Computed elastic constant C44, density and volume per atom for crystals of space group P-6m2

Listed below are 9 crystals of space group P-6m2 with their elastic constant C44, density and volume per atom, each worked out in MACE with MACE-MPA-0.

| crystal | C44 (GPa) | density (g/cm³) | volume per atom (Å³) |
|---|---|---|---|
| InAgSb2 | 12.9 | 7.10 | 27.24 |
| In3ICl2 | 5.0 | 4.01 | 37.46 |
| NiPd2RuGe2 | 21.1 | 10.16 | 14.10 |
| Al2Ga2Cu7 | 24.4 | 7.07 | 13.63 |
| V3Cu3Sn2 | 41.5 | 7.95 | 15.17 |
| PtRu5 | 139.5 | 13.71 | 14.14 |
| Co3Ni3WMo | 95.6 | 11.19 | 11.73 |
| CoIrRu2 | 147.8 | 14.04 | 13.41 |
| Ni4WMo3 | 54.3 | 10.99 | 13.34 |

The elastic constant C44 ranges from 5.0 GPa for In3ICl2 up to 147.8 GPa for CoIrRu2. On the whole, crystals with a higher density also have a higher elastic constant C44, though not every pair follows this.

Not all crystals follow this pattern. The density is higher for InAgSb2 (7.10 g/cm³) than for Al2Ga2Cu7 (7.07 g/cm³), whereas the elastic constant C44 of InAgSb2 (12.9 GPa) is lower than that of Al2Ga2Cu7 (24.4 GPa). Taking the 3 crystals that contain ruthenium on their own, their elastic constant C44 averages 102.8 GPa. For the remaining crystals the mean is 38.9 GPa.